This page gathers density of states near the Fermi level, change in volume per atom and distance to the site's neighbours for 8 point defects in crystals that contain zirconium. None of these numbers are measured. They come from PBE calculations run in the unnamed plane-wave code.

<table>
<tr><th>crystal</th><th>crystal structure</th><th>defect</th><th>DOS within 0.4 eV of the Fermi level (states/eV per atom)</th><th>change in volume (%)</th><th>mean distance to neighbours (Å)</th></tr>
<tr><td>Zr2Hf2NbN5</td><td>R3m</td><td>16.7% Ti</td><td>0.36</td><td>-1.3</td><td>2.2408</td></tr>
<tr><td>ZrHfCN</td><td>R3m</td><td>W-doped, cell of 28 atoms</td><td>0.24</td><td>-1.2</td><td>2.2702</td></tr>
<tr><td>ZrHfN2</td><td>P-1</td><td>Sc-doped, cell of 32 atoms</td><td>0.31</td><td>-0.4</td><td>2.2748</td></tr>
<tr><td>ZrHf3C4</td><td>Pmmm</td><td>Sc-doped, cell of 32 atoms</td><td>0.16</td><td>-0.2</td><td>2.3468</td></tr>
<tr><td>Zr4Hf3N7</td><td>C2/m</td><td>O-doped, cell of 28 atoms</td><td>0.33</td><td>0.1</td><td>2.3527</td></tr>
<tr><td>ZrTiSi2</td><td>Pmn2_1</td><td>Hf-doped, cell of 32 atoms</td><td>0.38</td><td>0.9</td><td>2.7105</td></tr>
<tr><td>Zr6CN3</td><td>R3</td><td>Cl-doped, cell of 40 atoms</td><td>0.51</td><td>2.1</td><td>2.4900</td></tr>
<tr><td>ZrCo6Ge6</td><td>P6/mmm</td><td>Bi-doped, cell of 39 atoms</td><td>0.77</td><td>2.4</td><td>2.5775</td></tr>
</table>

The largest distance to the site's neighbours in the table belongs to Hf-doped ZrTiSi2 (2.7105 Å). The smallest distance to the site's neighbours belongs to Zr2Hf2NbN5 with 16.7% Ti (2.2408 Å). On the whole, a larger distance to the site's neighbours goes with a larger change in volume per atom in this table. Expect some exceptions. An example that breaks the pattern: Hf-doped ZrTiSi2 (distance to the site's neighbours 2.7105 Å, change in volume per atom 0.9 %) and Cl-doped Zr6CN3 (distance to the site's neighbours 2.4900 Å, change in volume per atom 2.1 %). Although the distance to the site's neighbours of Hf-doped ZrTiSi2 is larger, its change in volume per atom is smaller.